## The mean nearest-neighbour distance and surface energy of films with (111) faces that contain platinum

The table lists the mean nearest-neighbour distance and surface energy of 11 films with (111) faces that contain platinum. All values were calculated with MACE-MPA-0 in MACE.

\begin{tabular}{lrrrr}
\hline
crystal & crystal structure & film & mean nearest-neighbour distance (Å) & surface energy (J/m²) \\
\hline
AuPt3(111) & Cu3Au type & 9.3 Å & 2.80 & 1.3 \\
K2PtCl6(111) & Fm-3m & 17.3 Å & 2.60 & 0.1 \\
Pt(111) & fcc & 20.6 Å & 2.81 & 1.7 \\
PdPt3(111) & Cu3Au type & 4.6 Å & 2.78 & 1.6 \\
Fe3Pt(111) & Cu3Au type & 6.5 Å & 2.60 & 1.8 \\
ZnPt3(111) & Cu3Au type & 4.5 Å & 2.72 & 1.5 \\
Ni3Pt(111) & Cu3Au type & 4.2 Å & 2.52 & 1.7 \\
MnPt3(111) & Cu3Au type & 6.8 Å & 2.76 & 1.6 \\
PtSn2(111) & fluorite & 11.2 Å & 2.80 & 0.5 \\
PtS2(111) & Pa-3 & 10.1 Å & 2.30 & 0.2 \\
Cu3Pt(111) & Cu3Au type & 4.3 Å & 2.59 & 1.3 \\
\hline
\end{tabular}

At the top of the range in mean nearest-neighbour distance stands Pt(111), with 2.81 Å. At the bottom stands PtS2(111), with 2.30 Å. In this table, the surface energy and the mean nearest-neighbour distance show no clear relation.